**Density, elastic constant C44, volume per atom and elastic constant C11 across a set of crystals that contain strontium**

Using SIESTA 5.4.2 with AM05, I calculated the density, elastic constant C44, volume per atom and elastic constant C11 of 12 crystals that contain strontium, as listed below.

| crystal | density (g/cm³) | C44 (GPa) | volume per atom (Å³) | C11 (GPa) |
|---|---|---|---|---|
| SrTiO3 (cubic perovskite) | 5.118 | 118 | 11.91 | 352.64 |
| BaSr2Nb3O9 (P-3m1) | 6.160 | 117 | 13.21 | 310.43 |
| SrSnO3 (cubic perovskite) | 6.158 | 88 | 13.72 | 307.19 |
| SrO (rock salt) | 5.041 | 59 | 17.07 | 182.87 |
| SrMg2N2 (P4mm) | 3.309 | 9 | 16.49 | 175.95 |
| SrGeN2 (P4/nmm) | 5.520 | 59 | 14.16 | 153.32 |
| SrCu2S2 (I4/mmm) | 5.329 | 22 | 17.38 | 149.72 |
| SrPd2 (cubic Laves) | 8.537 | 48 | 19.48 | 134.55 |
| SrHg (CsCl type) | 8.251 | 30 | 29.00 | 62.75 |
| SrCd (CsCl type) | 5.277 | 26 | 31.48 | 43.48 |
| SrTl (CsCl type) | 7.283 | 26 | 33.29 | 42.52 |
| SrMg (CsCl type) | 2.636 | 21 | 35.25 | 30.26 |

Of all the crystals in the table, SrTiO3 came out with the highest elastic constant C44, 118 GPa, while SrMg2N2 came out with the lowest elastic constant C44, 9 GPa. The elastic constant C44 and the volume per atom tended to move in opposite directions: where the elastic constant C44 was higher, the volume per atom was mostly smaller. One exception was SrHg: its elastic constant C44 was higher than that of SrMg2N2 (30 GPa against 9 GPa), yet its volume per atom was larger (29.00 Å³ against 16.49 Å³).